Using the unnamed code and PBEsol, we determined the outward shift of the neighbours, maximum shift of a host atom and defect formation energy of 9 point defects in crystals that contain hafnium. The table summarizes these results.

```
crystal    crystal structure                                             defect  mean outward shift of neighbours (Å)  max. shift of a host atom (Å)  defect formation energy (eV)
Zr3HfS8                   P1         Zr vacancy (site 1 of 3), cell of 23 atoms                                  0.19                           1.21                          7.23
HfTi2NbO8                 Cm  Nb-on-Ti antisite (site 1 of 2), cell of 36 atoms                                  0.07                           0.36                          1.62
KLaHf2O6               I-42m                La-on-Hf antisite, cell of 40 atoms                                  0.18                           0.26                          4.90
Hf6C5                   C2/m         Hf vacancy (site 1 of 2), cell of 32 atoms                                  0.11                           0.12                          5.85
HfTaNb4N6               Amm2         Nb vacancy (site 1 of 4), cell of 23 atoms                                  0.08                           0.09                          3.08
ZrHfCN                P4/mmm                       Zr vacancy, cell of 31 atoms                                  0.07                           0.08                          6.63
Hf2Ta3C5                R-3m                Ta-on-Hf antisite, cell of 30 atoms                                 -0.03                           0.03                          0.82
HfNbC2                P4/mmm                Nb-on-Hf antisite, cell of 32 atoms                                 -0.02                           0.02                          0.73
ZrHfC2                  R-3m                Zr-on-Hf antisite, cell of 28 atoms                                  0.01                           0.01                          0.15
```

The maximum shift of a host atom ranged from 0.01 Å for the Zr-on-Hf antisite in ZrHfC2 to 1.21 Å for the Zr vacancy in Zr3HfS8. The data showed a general tendency for the outward shift of the neighbours to be larger where the maximum shift of a host atom was larger. One deviation concerned the Nb-on-Ti antisite in HfTi2NbO8 and the Hf vacancy in Hf6C5. Although the Nb-on-Ti antisite in HfTi2NbO8 had the larger maximum shift of a host atom, with 0.36 Å against 0.12 Å, its outward shift of the neighbours (0.07 Å) was smaller than that of the Hf vacancy in Hf6C5 (0.11 Å).

The defects considered carried no charge, and their energies were given relative to the pure elements with which atoms were exchanged.